# Formation energy, band gap and lattice parameter a of crystals of space group Im-3m that contain oxygen

Below are the formation energy, band gap and lattice parameter a of 9 crystals of space group Im-3m that contain oxygen. They were calculated with LDA. The program was VASP. The mean atomic mass is fixed by the composition. It was not calculated. Calculations of this kind do not show whether these crystals can be made. Some of them exist only on paper.

| crystal | formation energy (eV/atom) | band gap (eV) | mean atomic mass (u) | a (Å) |
|---|---|---|---|---|
| Ba4ZrPb3O12 | −2.473 | 0.867 | 72.71 | 8.45 |
| Ba4Zr3PbO12 | −3.295 | 2.520 | 61.11 | 8.36 |
| Ba4Zr3HfO12 | −3.721 | 3.188 | 59.67 | 8.30 |
| Ba4Zr3SnO12 | −3.438 | 3.689 | 56.68 | 8.29 |
| Ba4Zr3TaO12 | −3.597 | 0.000 | 59.80 | 8.27 |
| Ba4ZrHf3O12 | −3.770 | 3.365 | 68.40 | 8.27 |
| Na4Ta3NbO12 | −2.938 | 2.045 | 45.99 | 7.85 |
| Na4TaNb3O12 | −2.878 | 1.758 | 37.18 | 7.84 |
| Re3MoO12 | −2.035 | 0.000 | 52.91 | 7.51 |

Among these crystals, the lattice parameter a is largest for Ba4ZrPb3O12 (8.45 Å). It is smallest for Re3MoO12 (7.51 Å). Crystals with a higher mean atomic mass mostly have a larger lattice parameter a as well. Ba4ZrHf3O12 and Ba4Zr3HfO12 form an exception. Ba4ZrHf3O12 has the higher mean atomic mass of the two, with 68.40 u against 59.67 u. Its lattice parameter a, however, is smaller, with 8.27 Å against 8.30 Å. The 6 crystals that contain zirconium have a mean lattice parameter a of 8.32 Å. The remaining crystals have a mean of 7.73 Å.